# Table of density of states near the Fermi level and defect formation energy for point defects in crystals that contain oxygen

The following table gives calculated density of states near the Fermi level and defect formation energy for 10 point defects in crystals that contain oxygen. The calculations used PBEsol as implemented in Quantum ESPRESSO.

| crystal | crystal structure | defect | DOS within 0.4 eV of the Fermi level (states/eV per atom) | defect formation energy (eV) |
|---|---|---|---|---|
| RhO2 | P4_2/mnm | Rh vacancy, cell of 23 atoms | 0.672 | 2.4 |
| Cr2NiO4 | spinel | Cr-on-Ni antisite, cell of 28 atoms | 0.565 | -0.6 |
| Ti3NbO8 | Pmm2 | O vacancy (site 6 of 6), cell of 23 atoms | 0.480 | 5.4 |
| TiRuO4 | P-42_1m | O vacancy (next to 1 Ru and 2 Ti), cell of 23 atoms | 0.428 | 3.1 |
| Zr2CO | R-3m | C vacancy, cell of 27 atoms | 0.401 | 2.9 |
| Ti2NO | R-3m | B interstitial, cell of 29 atoms | 0.397 | 3.2 |
| Sr2TiTaO6 | P4/mmm | O vacancy (next to 2 Ti), cell of 29 atoms | 0.287 | 6.4 |
| TiNbPb2O6 | P4/mmm | H interstitial, cell of 31 atoms | 0.195 | 1.1 |
| Sc2CO | R-3m | O vacancy, cell of 27 atoms | 0.186 | 6.5 |
| AlAuO2 | R-3m | Al-on-Au antisite, cell of 28 atoms | 0.112 | -1.9 |

Of all entries, the highest density of states near the Fermi level belongs to the Rh vacancy in RhO2 (0.672 states/eV per atom) and the lowest density of states near the Fermi level to the Al-on-Au antisite in AlAuO2 (0.112 states/eV per atom). In these crystals, the defect formation energy and the density of states near the Fermi level do not appear to be related in any clear way.

Each defect is neutral, and its energy is calculated for atoms exchanged with the pure elements.